# Calculated surface energy, minimum direct gap and electron affinity for films with (101) faces

Below are the surface energy, minimum direct gap and electron affinity of 14 films with (101) faces. None of these numbers are measured. They come from r2SCAN calculations done in VASP 6.6.1.

| crystal | crystal structure | film | surface energy (J/m²) | minimum direct gap (eV) | electron affinity (eV) |
|---|---|---|---|---|---|
| GeO2(101) | rutile | 12.1 Å | 1.85 | 2.448 | 5.215 |
| ZrGeO4(101) | I4_1/a | 8.8 Å | 1.72 | 3.938 | 2.462 |
| ZrO2(101) | P4_2/nmc | 5.9 Å | 1.20 | 4.436 | 2.802 |
| PtS(101) | P4_2/mmc | 12.1 Å | 0.91 | 0.768 | 4.913 |
| CaWO4(101) | I4_1/a | 14.2 Å | 0.70 | 4.557 | 1.822 |
| NaMgSb(101) | P4/nmm | 11.8 Å | 0.69 | 0.925 | 3.947 |
| SiO2(101) | P4_12_12 | 4.1 Å | 0.63 | 6.409 | 2.265 |
| ZnGa2S4(101) | I-42m | 18.6 Å | 0.63 | 2.350 | 4.230 |
| BiVO4(101) | I4_1/a | 14.0 Å | 0.46 | 2.713 | 3.605 |
| InTlTe2(101) | I4/mcm | 10.9 Å | 0.36 | 1.402 | 3.940 |
| Na4SeS(101) | P4/mmm | 3.8 Å | 0.29 | 2.734 | 1.366 |
| NaReO4(101) | I4_1/a | 9.8 Å | 0.23 | 4.091 | 3.349 |
| TlSe(101) | I4/mcm | 5.4 Å | 0.22 | 1.167 | 4.446 |
| Cu2HgI4(101) | I-42m | 5.4 Å | 0.11 | 1.542 | 3.918 |

Of all the entries, SiO2(101) comes out with the largest minimum direct gap (6.409 eV) and PtS(101) with the smallest (0.768 eV). Crystals with a larger minimum direct gap tend to have a smaller electron affinity, though this is a tendency rather than a strict rule. GeO2(101) and NaMgSb(101) are a case where the trend breaks. Although GeO2(101) has the larger minimum direct gap, at 2.448 eV versus 0.925 eV, its electron affinity is larger, at 5.215 eV versus 3.947 eV. Splitting the table helps here: the 7 crystals that contain oxygen average 4.085 eV in minimum direct gap, the others 1.555 eV.